Calculated here with PBE in Quantum ESPRESSO: effective electron mass and band gap of 10 crystals of space group P-1, one row per crystal. The mean atomic mass is not a calculated result but follows directly from the formula.

| crystal | electron mass (mₑ) | mean atomic mass (u) | band gap (eV) |
|---|---|---|---|
| Sc2Al3GaN6 | 0.32 | 27.1 | 1.38 |
| Cd2B2O5 | 0.43 | 36.3 | 2.45 |
| Li3AlMo2As2O14 | 2.47 | 27.9 | 2.82 |
| MgZnH4Se2O10 | 0.53 | 22.9 | 3.10 |
| Li3GaMo2As2O14 | 2.57 | 29.8 | 2.86 |
| VBi2SbO8 | 0.51 | 59.9 | 1.14 |
| Li2BiSbF12 | 1.97 | 35.8 | 2.90 |
| YScIn2N4 | 0.13 | 52.4 | 0.84 |
| Li3InMo2As2O14 | 3.26 | 31.9 | 2.86 |
| Hg2B2O5 | 0.94 | 55.9 | 2.60 |

Crystals with a larger effective electron mass tend to have a larger band gap as well, though not in every case. Not every pair follows the tendency. The effective electron mass of Li3AlMo2As2O14 is larger than that of MgZnH4Se2O10 (2.47 mₑ versus 0.53 mₑ), while its band gap of 2.82 eV is smaller than the 3.10 eV of MgZnH4Se2O10. The 4 crystals that contain lithium have a mean effective electron mass of 2.57 mₑ, against 0.48 mₑ for the rest.